Films that contain oxygen: work function and density of states near the Fermi level

Below are the work function and density of states near the Fermi level of 9 films that contain oxygen. They come from LDA calculations in SIESTA 5.4.2. The crystal structures were relaxed with PBEsol beforehand.

```json
[
  {"crystal": "TiO(11-20)", "crystal structure": "WC type", "film": "8.4 Å", "work function (eV)": 3.5, "DOS within 0.2 eV of the Fermi level (states/eV per atom)": 0.77},
  {"crystal": "RuWO5(010)", "crystal structure": "Amm2", "film": "5.9 Å", "work function (eV)": 5.3, "DOS within 0.2 eV of the Fermi level (states/eV per atom)": 0.47},
  {"crystal": "Ca5B2C3O5(100)", "crystal structure": "–", "film": "9 Å, B at the surface", "work function (eV)": 2.8, "DOS within 0.2 eV of the Fermi level (states/eV per atom)": 0.46},
  {"crystal": "HfVO4(100)", "crystal structure": "Cmmm", "film": "9.8 Å", "work function (eV)": 6.4, "DOS within 0.2 eV of the Fermi level (states/eV per atom)": 0.33},
  {"crystal": "Li2VMoO4(010)", "crystal structure": "C2/m", "film": "4.1 Å", "work function (eV)": 3.2, "DOS within 0.2 eV of the Fermi level (states/eV per atom)": 0.34},
  {"crystal": "IrO2(100)", "crystal structure": "rutile", "film": "6.7 Å", "work function (eV)": 6.5, "DOS within 0.2 eV of the Fermi level (states/eV per atom)": 0.77},
  {"crystal": "Sr2CoCu2S2O2(100)", "crystal structure": "I4/mmm", "film": "7.6 Å", "work function (eV)": 4.1, "DOS within 0.2 eV of the Fermi level (states/eV per atom)": 0.44},
  {"crystal": "SrCu2O3(100)", "crystal structure": "Cmmm", "film": "3.9 Å", "work function (eV)": 4.8, "DOS within 0.2 eV of the Fermi level (states/eV per atom)": 0.56},
  {"crystal": "TiVO4(010)", "crystal structure": "Cmmm", "film": "9.8 Å", "work function (eV)": 5.4, "DOS within 0.2 eV of the Fermi level (states/eV per atom)": 0.37}
]
```

Here, knowing the work function says little about the density of states near the Fermi level. Compare HfVO4(100) and IrO2(100). Their work functions, 6.4 eV and 6.5 eV, are almost equal. Their densities of states near the Fermi level, 0.33 states/eV per atom and 0.77 states/eV per atom, are clearly different.